**Crystals of two elements: volume per atom and density**

Listed below are the volume per atom and density of 15 crystals of two elements. The numbers come from calculations with PBE as the method and VASP 6.6.1 as the code. The column of mean atomic mass comes from the formula, not from the calculations.

```
crystal               volume per atom (Å³)  density (g/cm³)  mean atomic mass (u)
YW3 (Cu3Au type)                     18.71             14.2                160.11
Ho2O (Pmmm)                          22.78              8.4                115.29
Ba3Ta (Cu3Au type)                   40.34              6.1                148.24
AgO2 (Pa-3)                          12.95              6.0                 46.62
Cd3Te2 (P4/mbm)                      33.34              5.9                118.49
Ga4Si (P-3m1)                        18.48              5.5                 61.40
SnF2 (P2_12_12_1)                    19.16              4.5                 52.24
Ti4Se (Pm-3m)                        20.13              4.5                 54.09
RbBr (P4/nmm)                        36.80              3.7                 82.69
Al4Ga3 (P-43m)                       22.52              3.3                 45.30
Rb4O (I4/m)                          44.22              2.7                 71.57
SiO2 (I-42m)                         14.75              2.3                 20.03
Mg2Si (antifluorite)                 21.42              2.0                 25.56
Na2S (P1)                            23.78              1.8                 26.01
MgH2 (P4_2/m)                        10.25              1.4                  8.77
```

The density spans from 1.4 g/cm³ for MgH2 to 14.2 g/cm³ for YW3. As a rule, where the density is higher, the mean atomic mass is higher too. The density of AgO2 is higher than that of RbBr, 6.0 g/cm³ compared with 3.7 g/cm³, and still its mean atomic mass is lower: 46.62 u for AgO2, 82.69 u for RbBr. The atoms of RbBr are heavier than those of AgO2, yet RbBr is less dense. The reason is the volume per atom, which is 36.80 Å³ for RbBr and 12.95 Å³ for AgO2. Although AgO2 (6.0 g/cm³) and Cd3Te2 (5.9 g/cm³) hardly differ in density, the mean atomic mass is 46.62 u for the first and 118.49 u for the second.